## Calculated Poisson's ratio, minimum optical phonon frequency and volume per atom of crystals that contain strontium

I run PBEsol calculations in VASP 6.6.1 for 7 crystals that contain strontium, and the table shows the resulting Poisson's ratio, minimum optical phonon frequency and volume per atom. Unlike the other columns, the mean atomic mass follows directly from the formula.

```
crystal                   Poisson's ratio  min. optical phonon at Γ (cm⁻¹)  volume per atom (Å³)  mean atomic mass (u)
SrZnO2 (P4/mmm)                     0.267                             -247                  13.7                    46
SrAlSn (P6_3/mmc)                   0.202                               44                  27.7                    78
Sr2CaTe3 (P-3m1)                    0.246                               66                  34.5                   100
Sr2H2BrCl (P4mm)                    0.259                               90                  19.9                    49
SrWO3 (cubic perovskite)            0.332                               95                  12.5                    64
BaSrSi (half-Heusler)               0.292                               97                  38.4                    84
SrPd2Si2 (I4/mmm)                   0.300                              104                  18.1                    71
```

The volume per atom and the mean atomic mass mostly go together. A larger volume per atom usually comes with a higher mean atomic mass. Against this tendency, SrZnO2 has a larger volume per atom than SrWO3 (13.7 Å³ against 12.5 Å³) and yet a lower mean atomic mass (46 u against 64 u). The volume per atom ranges from 12.5 Å³ for SrWO3 up to 38.4 Å³ for BaSrSi. In this table, a negative frequency stands for an imaginary one. Wherever a negative value shows up, the structure is not stable in this form.